The volume per atom and density of 11 crystals of space group P6/mmm that contain boron are given below. These values come from calculations with SevenNet-0 in SevenNet. The mean atomic mass is not a calculated result. It follows directly from the chemical formula.

| crystal | mean atomic mass (u) | volume per atom (Å³) | density (g/cm³) |
|---|---|---|---|
| LuRh3B2 | 84 | 13.1 | 10.637 |
| CaPt6B2 | 137 | 16.8 | 13.506 |
| ZrB2 | 38 | 10.4 | 6.032 |
| YB2 | 37 | 12.2 | 5.021 |
| MnB2 | 26 | 7.5 | 5.664 |
| VB2 | 24 | 7.9 | 5.108 |
| HfB2 | 67 | 10.0 | 11.117 |
| TiB2 | 23 | 8.6 | 4.477 |
| LuB2 | 66 | 11.3 | 9.636 |
| NaPt3B | 124 | 15.2 | 13.528 |
| NbB2 | 38 | 9.4 | 6.774 |

There is a general trend between the mean atomic mass and the volume per atom. It is not strict, but a higher mean atomic mass mostly means a larger volume per atom. An example against the trend is HfB2 compared with YB2. With 67 u against 37 u, HfB2 has the higher mean atomic mass. Its volume per atom, however, is smaller: 10.0 Å³ against 12.2 Å³. Look at TiB2 8.6 Å³, ZrB2 10.4 Å³, HfB2 10.0 Å³. The crystals differ only in one element, which descends its group. The volume per atom neither rises nor falls all the way.